### Overview of density and maximum atomic spin moment in crystals of space group P4/nmm

The values of density and maximum atomic spin moment shown here for 6 crystals of space group P4/nmm come from PBE calculations carried out in VASP 6.6.1. Because PBE generally overestimates volumes a little, the densities it gives are slightly too low. These results say nothing about whether every crystal here can actually be made. Some are known only from calculations.

```
crystal  density (g/cm³)  max. spin moment of an atom (μB)
LaCrSbO              6.5                               2.6
LaCrAsO              6.3                               2.3
MnFeP                6.6                               2.9
LaCrPO               5.6                               2.1
MnFeAs               7.6                               3.3
LaMnSbO              6.5                               3.4
```

The density and the maximum atomic spin moment go roughly together in this table, in that a higher density usually comes with a larger maximum atomic spin moment. This does not hold for MnFeP and LaMnSbO. The density of MnFeP is higher (6.6 g/cm³ against 6.5 g/cm³), but its maximum atomic spin moment of 2.9 μB is smaller than the 3.4 μB of LaMnSbO. The series LaCrPO 2.1 μB, LaCrAsO 2.3 μB, LaCrSbO 2.6 μB changes a single element down a group, and the maximum atomic spin moment rises with each step.